# Computed substitution energy and maximum gap near the Fermi level for tellurium-doped crystals that contain phosphorus

Take 11 tellurium-doped crystals that contain phosphorus. Their substitution energy and maximum gap near the Fermi level, as listed below, were obtained from r2SCAN calculations in VASP.

\begin{tabular}{lrrrr}
\hline
crystal & crystal structure & defect & substitution energy (eV) & max. gap near the Fermi level (eV) \\
\hline
In3AgP2Se2 & P-4m2 & Te-doped, cell of 32 atoms & 0.8 & 0.233 \\
Al3InSb2AsP & Pmm2 & Te-doped, cell of 32 atoms & 1.0 & 0.881 \\
CdGeP2 & I-42d & Te-doped, cell of 32 atoms & 1.1 & 1.014 \\
CdP2 & Pna2\_1 & Te-doped, cell of 24 atoms & 1.5 & 1.017 \\
CaZn2P2 & P-3m1 & Te-doped, cell of 30 atoms & 1.1 & 1.098 \\
MgGeP2 & I-42d & Te-doped, cell of 32 atoms & 1.1 & 1.294 \\
Al5In2As4P3 & R3m & Te-doped, cell of 42 atoms & 1.6 & 1.355 \\
Ga3InP4 & Amm2 & Te-doped, cell of 32 atoms & 1.3 & 1.442 \\
CdSiP2 & I-42d & Te-doped, cell of 32 atoms & 1.6 & 1.442 \\
CsBa2PI2 & P-6m2 & Te-doped, cell of 24 atoms & 1.3 & 1.612 \\
GaP & zinc blende & Te-doped, cell of 54 atoms & 1.8 & 1.835 \\
\hline
\end{tabular}

- In the table, Te-doped GaP has the largest maximum gap near the Fermi level. That value is 1.835 eV. At the other end sits Te-doped In3AgP2Se2, with 0.233 eV.
- Now compare the substitution energy with the maximum gap near the Fermi level. Crystals whose substitution energy is higher mostly have a larger maximum gap near the Fermi level too. This is a tendency, not a strict rule.
- Compare Te-doped Al5In2As4P3 with Te-doped CsBa2PI2. The substitution energy is 1.6 eV for Te-doped Al5In2As4P3 and 1.3 eV for Te-doped CsBa2PI2. The maximum gap near the Fermi level is 1.355 eV for Te-doped Al5In2As4P3 and 1.612 eV for Te-doped CsBa2PI2. So here the trend breaks, since the maximum gap near the Fermi level of Te-doped Al5In2As4P3 is smaller.

The defects carry no charge. Their energies are given for exchange of atoms with the pure elements.